**Table of lanthanum vacancies with defect formation energy and outward shift of the neighbours**

The following table holds defect formation energy and outward shift of the neighbours of 9 lanthanum vacancies, as computed with PBE in GPAW 26.7.0.

| crystal | crystal structure | defect | defect formation energy (eV) | mean outward shift of neighbours (Å) |
|---|---|---|---|---|
| La5YO9 | P3m1 | La vacancy (site 5 of 5), cell of 44 atoms | 11.825 | 0.349 |
| LaAlSi | I4_1md | La vacancy, cell of 29 atoms | 4.110 | -0.114 |
| LaMn2Ge2 | I4/mmm | La vacancy, cell of 24 atoms | 3.879 | -0.009 |
| LaGa6Pd | P4/mmm | La vacancy, cell of 31 atoms | 3.369 | -0.031 |
| La2FeRuSi2 | P-4m2 | La vacancy, cell of 23 atoms | 2.923 | -0.018 |
| La2SiGe | Amm2 | La vacancy (7-fold site), cell of 31 atoms | 2.819 | 0.042 |
| LaB4C2 | Amm2 | La vacancy, cell of 27 atoms | 1.226 | -0.016 |
| LaIr2 | cubic Laves | La vacancy, cell of 23 atoms | 1.035 | -0.051 |
| LaHg | CsCl type | La vacancy, cell of 31 atoms | 0.409 | 0.040 |

Comparing the defect formation energy with the outward shift of the neighbours across the table reveals no clear pattern. Among these crystals, the La vacancy in La5YO9 shows the highest defect formation energy (11.825 eV), while the La vacancy in LaHg shows the lowest (0.409 eV). The energies listed are for neutral defects, where atoms move to or from the pure elements.